**Computed maximum gap near the Fermi level and maximum atomic spin moment of selected point defects in crystals that contain aluminium**

The maximum gap near the Fermi level and maximum atomic spin moment in this table were calculated for 6 point defects in crystals that contain aluminium with PBEsol. The calculations were run in SIESTA. The crystal structures had been relaxed with PBE before these calculations.

```
crystal   crystal structure                                      defect  max. gap near the Fermi level (eV)  max. spin moment of an atom (μB)
AlGaO3                 C2/m                                    16.7% Zn                                 2.7                               0.2
AlN                wurtzite                   C-doped, cell of 36 atoms                                 3.3                               0.4
AlIn3O6                  R3  In vacancy (site 1 of 3), cell of 39 atoms                                 1.2                               0.5
ZnAl2Se4                I-4                Zn vacancy, cell of 34 atoms                                 2.0                               0.3
AlAgS2                I-42d         Ag-on-Al antisite, cell of 32 atoms                                 1.8                               0.0
Al3GaO6                  R3                Ga vacancy, cell of 39 atoms                                 4.2                               0.5
```

No clear connection between the maximum gap near the Fermi level and the maximum atomic spin moment can be seen among these crystals. At 4.2 eV, the maximum gap near the Fermi level of the Ga vacancy in Al3GaO6 is the largest listed here. The smallest value, 1.2 eV, is that of the In vacancy in AlIn3O6.